**Crystals of space group P-43m that contain oxygen: refractive index, lattice parameter a and static permittivity**

Calculated values of refractive index, lattice parameter a and static permittivity for 7 crystals of space group P-43m that contain oxygen are collected in the table. The calculations used PBEsol in the unnamed plane-wave code.

```
crystal,long-wavelength refractive index,a (Å),static relative permittivity
Be4SO3,1.98,4.0882,9.26
Hf3GeO8,2.24,5.0246,20.58
Hf3SnO8,2.28,5.0885,34.27
Be4S3O,2.29,4.5853,8.51
ZrHf3O8,2.31,5.0705,35.14
Hf3TiO8,2.36,5.0321,31.11
Be4Se3O,2.48,4.8062,9.79
```

Hf3SnO8 shows the largest lattice parameter a here (5.0885 Å), Be4SO3 the smallest (4.0882 Å). A tendency is clear: where the lattice parameter a is larger, the static permittivity is mostly higher too.

Against the trend, the static permittivity of Hf3SnO8 (34.27) is lower than that of ZrHf3O8 (35.14), even though the lattice parameter a of Hf3SnO8 is larger, 5.0885 Å against 5.0705 Å. On average, the lattice parameter a is 4.4932 Å for the 3 crystals that contain beryllium and 5.0539 Å for the others.